**Table of films that contain copper with maximum atomic spin moment, work function and density of states near the Fermi level**

I computed maximum atomic spin moment, work function and density of states near the Fermi level for 7 films that contain copper with RPBE, using GPAW. The results are in the table. The geometries come from an earlier PBEsol relaxation.

| crystal | crystal structure | film | max. spin moment of an atom (μB) | work function (eV) | DOS within 0.2 eV of the Fermi level (states/eV per atom) |
|---|---|---|---|---|---|
| Mn2FeCuPd2Si2(110) | – | 8 Å, Cu at the surface | 3.86 | 4.45 | 0.5 |
| Co3Cu2(001) | – | 9 Å, Cu at the surface | 1.65 | 4.38 | 0.9 |
| CoNiCu(100) | – | 12 Å, Co at the surface | 1.77 | 5.07 | 1.0 |
| FeCu(110) | P4/mmm | 5.2 Å | 2.86 | 4.31 | 1.0 |
| Co3CuAg2(11-20) | – | 8 Å, Cu at the surface | 1.80 | 4.12 | 1.0 |
| Co3Cu2Si4(110) | – | 11 Å, Cu at the surface | 0.36 | 4.44 | 0.6 |
| CoCu(10-10) | NiAs type | 4.3 Å | 1.71 | 3.71 | 0.8 |

The work function does not track the density of states near the Fermi level here, as far as I can see.